**Calculated mean nearest-neighbour distances of crystals that contain oxygen**

Using SIESTA 5.4.2, the mean nearest-neighbour distances of 15 crystals that contain oxygen were calculated with PBE+D3(BJ). The results are set out in the table below. The mean atomic mass follows from the formula of each crystal and is not among the calculated results.

| crystal | structure | mean atomic mass (u) | mean nearest-neighbour distance (Å) |
|---|---|---|---|
| SrSnO3 | cubic perovskite | 51 | 2.228 |
| Bi2IClO2 | Pmn2_1 | 102 | 2.510 |
| Mg3CdO4 | Pm-3m | 31 | 2.210 |
| La2SO2 | P-3m1 | 68 | 2.545 |
| Ag2CO3 | P6_3/mmc | 46 | 1.709 |
| Ga3InO6 | Cm | 42 | 1.914 |
| MgSnO2 | Imma | 44 | 2.081 |
| Cs3CuO | P6_3/mmc | 96 | 3.021 |
| Ba2SO | R-3m | 81 | 2.918 |
| SiO2 | rutile | 20 | 1.775 |
| Ag2O | Pn-3m | 77 | 2.068 |
| BaNa2SnO4 | C2/m | 46 | 2.257 |
| Cd2SO | P-4m2 | 68 | 2.315 |
| ZnO | P4_2/mnm | 41 | 1.958 |
| InAgO2 | R-3m | 64 | 2.127 |

By and large, mean atomic mass and mean nearest-neighbour distance rise together in this table, with a higher mean atomic mass usually meaning a larger mean nearest-neighbour distance. Compare Ag2O with BaNa2SnO4. The mean atomic mass of Ag2O is 77 u, that of BaNa2SnO4 46 u, and yet the mean nearest-neighbour distance of Ag2O (2.068 Å) is smaller than that of BaNa2SnO4 (2.257 Å). No crystal in the table exceeds Cs3CuO in mean nearest-neighbour distance, which reaches 3.021 Å there, and none falls below Ag2CO3, at 1.709 Å.